**Electronic permittivity, longitudinal speed of sound and Young's modulus for a set of crystals that contain oxygen**

Listed below are 18 crystals that contain oxygen with their electronic permittivity, longitudinal speed of sound and Young's modulus. The values were calculated in the unnamed code at the PBEsol level.

```
crystal      structure  electronic relative permittivity  longitudinal speed of sound (km/s)  Young's modulus (GPa)
SiO2              Pbcn                             3.553                                11.8                    535
KLiTa2O6         Fm-3m                             5.343                                 7.4                    301
Al3GaO6            R-3                             3.401                                 8.9                    294
Zn4SiGe3O12         R3                             4.621                                 7.7                    290
Ba3HfTi2O9       P-3m1                             5.922                                 6.8                    275
TiZn2GeO6           R3                             5.660                                 7.5                    248
Y2TaNbO8            C2                             4.817                                 6.2                    190
TaGaO4            C2/m                             4.276                                 6.3                    178
LuTa2InO8           P2                             4.836                                 5.3                    169
MgZnIn4O8        F-43m                             4.434                                 6.0                    157
SrZn2O3           Immm                             4.649                                 5.8                    150
In2SiGeO7           Cm                             3.744                                 6.1                    135
Zr3HfO8           C222                             4.404                                 6.5                    112
Ba2CuAgO3           Cm                             4.702                                 3.6                     46
ZrSi3Ge2O12         P1                             2.868                                 3.8                     43
SiGe2SnO8           C2                             2.966                                 3.2                     40
La4C4SO3            Cm                             5.189                                 3.9                     40
Ag2H6SeSO10         P1                             2.947                                 3.5                     23
```

The calculated longitudinal speed of sound was highest for SiO2 (11.8 km/s) and lowest for SiGe2SnO8 (3.2 km/s). In most cases, a higher Young's modulus went with a higher longitudinal speed of sound. The tendency did not hold for LuTa2InO8 and Zr3HfO8. LuTa2InO8 had a Young's modulus of 169 GPa and a longitudinal speed of sound of 5.3 km/s, while Zr3HfO8 had 112 GPa and 6.5 km/s, so the higher Young's modulus came with the lower longitudinal speed of sound. Calculations of this kind did not show whether all of these crystals can be made, and some of them exist only on paper.